Crystals of space group F-43m: minimum optical phonon frequency, Debye temperature and lattice parameter a

Using LDA as implemented in VASP 6.6.1, the minimum optical phonon frequency, Debye temperature and lattice parameter a of 11 crystals of space group F-43m were calculated. The results are shown below.

| crystal | min. optical phonon at Γ (cm⁻¹) | elastic Debye temperature (K) | a (Å) |
|---|---|---|---|
| Zn4SO7 | -46.4 | 398 | 8.13 |
| CaMgFeH6 | 189.5 | 712 | 6.57 |
| MgZrAlIr | 154.5 | 366 | 6.35 |
| TiNiWMo | 144.2 | 356 | 6.07 |
| AlNiWMo | 159.6 | 344 | 6.03 |
| TaMnAlIr | 172.5 | 426 | 6.02 |
| Li2AlPd | 211.6 | 391 | 5.98 |
| Be5Pd | 288.5 | 874 | 5.90 |
| Be5Pt | 288.4 | 760 | 5.90 |
| Be5Co | 302.7 | 1038 | 5.69 |
| FeCoRuSi | 233.2 | 505 | 5.66 |

The Debye temperature ranges from 344 K for AlNiWMo to 1038 K for Be5Co. In general, the Debye temperature tends to be higher where the minimum optical phonon frequency is higher, though not in every case.

Not every pair follows the pattern. For AlNiWMo and Zn4SO7, the minimum optical phonon frequencies are 159.6 cm⁻¹ and -46.4 cm⁻¹, so AlNiWMo has the higher minimum optical phonon frequency, yet the Debye temperatures are 344 K and 398 K, and the Debye temperature of AlNiWMo is the lower one. Likewise, Li2AlPd has a higher minimum optical phonon frequency than TaMnAlIr (211.6 cm⁻¹ and 172.5 cm⁻¹), and yet the Debye temperature of Li2AlPd, 391 K, is lower than that of TaMnAlIr, 426 K. Averaged over the 3 crystals that contain beryllium, the Debye temperature is 891 K, compared with 437 K for the rest. The phonon frequencies are listed in the table below. Imaginary frequencies are written as negative numbers, and any of them means that the structure is not stable in this form.